## Crystals that contain nitrogen: transverse speed of sound, maximum zone-centre phonon frequency without LO shift and effective electron mass

We calculated transverse speed of sound, maximum zone-centre phonon frequency without LO shift and effective electron mass for 14 crystals that contain nitrogen. The runs used PBE in VASP 6.6.1. Results are in the table.

```json
[
  {"crystal": "Mg3N2O8", "structure": "P2_1/c", "transverse speed of sound (km/s)": 3.96, "max. phonon at Γ, no LO shift (cm⁻¹)": 1004, "electron mass (mₑ)": 0.507},
  {"crystal": "ScAl2InN4", "structure": "R-3m", "transverse speed of sound (km/s)": 5.00, "max. phonon at Γ, no LO shift (cm⁻¹)": 703, "electron mass (mₑ)": 0.477},
  {"crystal": "B3PN2", "structure": "I-4m2", "transverse speed of sound (km/s)": 8.72, "max. phonon at Γ, no LO shift (cm⁻¹)": 1022, "electron mass (mₑ)": 0.426},
  {"crystal": "AlCuNCl", "structure": "P3m1", "transverse speed of sound (km/s)": 3.12, "max. phonon at Γ, no LO shift (cm⁻¹)": 679, "electron mass (mₑ)": 0.387},
  {"crystal": "AlN", "structure": "zinc blende", "transverse speed of sound (km/s)": 6.15, "max. phonon at Γ, no LO shift (cm⁻¹)": 637, "electron mass (mₑ)": 0.375},
  {"crystal": "YAl3N4", "structure": "Cmmm", "transverse speed of sound (km/s)": 5.44, "max. phonon at Γ, no LO shift (cm⁻¹)": 724, "electron mass (mₑ)": 0.363},
  {"crystal": "LaSc2AlN4", "structure": "P2/m", "transverse speed of sound (km/s)": 4.19, "max. phonon at Γ, no LO shift (cm⁻¹)": 634, "electron mass (mₑ)": 0.274},
  {"crystal": "Sc5InN6", "structure": "Cmmm", "transverse speed of sound (km/s)": 5.25, "max. phonon at Γ, no LO shift (cm⁻¹)": 568, "electron mass (mₑ)": 0.272},
  {"crystal": "YSc2InN4", "structure": "P4mm", "transverse speed of sound (km/s)": 4.42, "max. phonon at Γ, no LO shift (cm⁻¹)": 590, "electron mass (mₑ)": 0.269},
  {"crystal": "Al3GaP2N2", "structure": "Pm", "transverse speed of sound (km/s)": 4.50, "max. phonon at Γ, no LO shift (cm⁻¹)": 620, "electron mass (mₑ)": 0.230},
  {"crystal": "YInN2", "structure": "I4_1/amd", "transverse speed of sound (km/s)": 3.62, "max. phonon at Γ, no LO shift (cm⁻¹)": 478, "electron mass (mₑ)": 0.166},
  {"crystal": "YAlIn2N4", "structure": "Cm", "transverse speed of sound (km/s)": 3.03, "max. phonon at Γ, no LO shift (cm⁻¹)": 620, "electron mass (mₑ)": 0.137},
  {"crystal": "InAlN2", "structure": "R3m", "transverse speed of sound (km/s)": 3.74, "max. phonon at Γ, no LO shift (cm⁻¹)": 700, "electron mass (mₑ)": 0.108},
  {"crystal": "ScInN2", "structure": "P4/mmm", "transverse speed of sound (km/s)": 4.20, "max. phonon at Γ, no LO shift (cm⁻¹)": 492, "electron mass (mₑ)": 0.091}
]
```

Sorting by effective electron mass roughly sorts by maximum zone-centre phonon frequency without LO shift too. A larger effective electron mass mostly means a higher maximum zone-centre phonon frequency without LO shift. An exception: Sc5InN6 has a larger effective electron mass than InAlN2 (0.272 mₑ, 0.108 mₑ), but a lower maximum zone-centre phonon frequency without LO shift (568 cm⁻¹, 700 cm⁻¹). B3PN2 has the highest maximum zone-centre phonon frequency without LO shift in the table, at 1022 cm⁻¹. YInN2 has the lowest, at 478 cm⁻¹. Not every crystal here is known to be possible to make. Some exist only on paper. Calculations of this kind do not settle that.